Distance to the site's neighbours, substitution energy and change in volume per atom in point defects in crystals that contain carbon

The table holds calculated distance to the site's neighbours, substitution energy and change in volume per atom. It covers 6 point defects in crystals that contain carbon. The calculations used PBEsol in CP2K.

```
crystal	crystal structure	defect	mean distance to neighbours (Å)	substitution energy (eV)	change in volume (%)
TaC	rock salt	Sc-doped, cell of 54 atoms	2.2460	-0.8	0.225
Si4GeC3	P-4m2	P-doped, cell of 32 atoms	2.2250	1.2	3.594
Sc4C3	I-43d	Y-doped, cell of 56 atoms	2.3697	0.8	1.048
Si5GeC4	Cm	P-doped, cell of 30 atoms	1.8395	1.4	-0.576
Si5C	P-6m2	P-doped, cell of 36 atoms	2.2697	-0.3	-0.288
Ti2SnC	P6_3/mmc	In-doped, +1.6% biaxial strain in the (0001) plane, cell of 32 atoms	3.0831	0.0	0.168
```

In this table the distance to the site's neighbours and the change in volume per atom show no clear relation. Compare Sc-doped TaC and P-doped Si4GeC3. Distance to the site's neighbours: 2.2460 Å and 2.2250 Å. Change in volume per atom: 0.225 % and 3.594 %. Similar distance to the site's neighbours, different change in volume per atom.